## Calculated electron affinity, minimum direct gap and ionisation energy of films with (11-20) faces that contain selenium

The table below gives the electron affinity, minimum direct gap and ionisation energy of 11 films with (11-20) faces that contain selenium, all calculated with r2SCAN in VASP. For the geometries, I used structures that had been relaxed with PBEsol beforehand.

```
crystal,crystal structure,film,electron affinity (eV),minimum direct gap (eV),ionisation energy (eV)
TlBiTeSe(11-20),R3m,6.6 Å,4.082,0.484,4.5
SnPbSe2(11-20),R-3m,8.5 Å,3.644,1.046,4.7
SnPbTeSe(11-20),R3m,8.8 Å,3.755,1.022,4.7
Pb2TeSe(11-20),R-3m,4.4 Å,3.348,1.647,4.9
CdPbSeS(11-20),R3m,8.0 Å,3.262,2.249,5.2
Mg2SeS(11-20),R-3m,7.5 Å,3.280,2.095,5.4
MgHgTeSe(11-20),R3m,8.9 Å,4.109,1.611,5.7
Sc2TeSeO(11-20),R3m,3.7 Å,4.074,1.761,5.8
Mg3TeSeS(11-20),P3m1,8.5 Å,3.078,2.931,6.0
Cd5SeS4(11-20),R3m,4.2 Å,3.676,2.446,6.1
MgCdSe2(11-20),R3m,8.5 Å,3.818,2.499,6.3
```

Of all the crystals here, Mg3TeSeS(11-20) has the largest minimum direct gap (2.931 eV) and TlBiTeSe(11-20) the smallest (0.484 eV). In most cases a higher ionisation energy goes with a larger minimum direct gap, although there are exceptions.

Take MgHgTeSe(11-20) and CdPbSeS(11-20), which do not fit: the ionisation energy of MgHgTeSe(11-20) is higher (5.7 eV, against 5.2 eV for CdPbSeS(11-20)), whilst its minimum direct gap is smaller (1.611 eV, against 2.249 eV). The mean minimum direct gap is 2.430 eV for the 4 crystals that contain sulfur and 1.439 eV for all the others.